Elastic constant C11, elastic constant C13, density and mean nearest-neighbour distance of crystals of space group I4mm

Listed are 10 crystals of space group I4mm with their elastic constant C11, elastic constant C13, density and mean nearest-neighbour distance, as calculated with PET-OMat-S in UPET.

```
crystal,C11 (GPa),C13 (GPa),density (g/cm³),mean nearest-neighbour distance (Å)
Al3RuW,173.70,150,8.317,2.62
Al3IrW,135.70,143,10.307,2.64
CoNiPd,316.54,143,9.976,2.51
Ti2VC2N,506.16,128,5.315,2.11
Zr2NbCN2,428.18,123,7.248,2.25
TiAlCu,168.01,105,5.264,2.61
ZrVHg,150.70,105,9.922,2.92
NbCrWSi6,303.90,101,6.788,2.55
Nb2V2Si4As3P,334.18,82,5.971,2.56
YVAl6,147.45,51,3.647,2.77
```

Crystals with a higher density generally have a higher elastic constant C13. Although the density of ZrVHg is higher than that of Ti2VC2N (9.922 g/cm³ against 5.315 g/cm³), its elastic constant C13 is lower (105 GPa against 128 GPa). The highest elastic constant C13, 150 GPa, belongs to Al3RuW, the lowest, 51 GPa, to YVAl6. For the 4 crystals that contain vanadium, the mean elastic constant C13 is 92 GPa, against 128 GPa for the others. The calculations do not establish whether all of these crystals can be made, and some of them exist only on paper.